# Effective electron mass and elastic constant C11 across crystals that contain indium

This table covers 16 crystals that contain indium and gives effective electron mass and elastic constant C11 for each. The values come from PBE calculations run in the unnamed code.

```json
[
  {"crystal": "In2Ag2IBr2Cl (P4mm)", "electron mass (mₑ)": 0.41, "C11 (GPa)": 22.04},
  {"crystal": "InP (zinc blende)", "electron mass (mₑ)": 0.04, "C11 (GPa)": 86.94},
  {"crystal": "AlIn2AsP2 (P3m1)", "electron mass (mₑ)": 0.06, "C11 (GPa)": 110.40},
  {"crystal": "Al2In3P5 (R3m)", "electron mass (mₑ)": 0.10, "C11 (GPa)": 122.30},
  {"crystal": "Al2GaIn2P5 (R3m)", "electron mass (mₑ)": 0.12, "C11 (GPa)": 129.59},
  {"crystal": "Al3GaIn2P6 (P3m1)", "electron mass (mₑ)": 0.15, "C11 (GPa)": 129.61},
  {"crystal": "AlInCdO4 (R3m)", "electron mass (mₑ)": 0.21, "C11 (GPa)": 200.37},
  {"crystal": "ScGaIn2O6 (P-6m2)", "electron mass (mₑ)": 0.23, "C11 (GPa)": 247.95},
  {"crystal": "ScAl2InN4 (P3m1)", "electron mass (mₑ)": 0.27, "C11 (GPa)": 256.12},
  {"crystal": "Sc2Al3InN6 (P3m1)", "electron mass (mₑ)": 0.33, "C11 (GPa)": 257.66},
  {"crystal": "YGaIn2O6 (R3)", "electron mass (mₑ)": 0.25, "C11 (GPa)": 259.11},
  {"crystal": "Ga3InN4 (P3m1)", "electron mass (mₑ)": 0.10, "C11 (GPa)": 270.96},
  {"crystal": "ScAlIn2O6 (R3)", "electron mass (mₑ)": 0.30, "C11 (GPa)": 299.15},
  {"crystal": "AlInO3 (R-3c)", "electron mass (mₑ)": 0.27, "C11 (GPa)": 309.19},
  {"crystal": "AlInO3 (R32)", "electron mass (mₑ)": 0.25, "C11 (GPa)": 329.97},
  {"crystal": "ScInN2 (P4/mmm)", "electron mass (mₑ)": 0.09, "C11 (GPa)": 355.41}
]
```

Across these rows, elastic constant C11 and effective electron mass vary without a clear pattern. The 5 crystals that contain phosphorus have a mean elastic constant C11 of 115.77 GPa. The others average 255.27 GPa.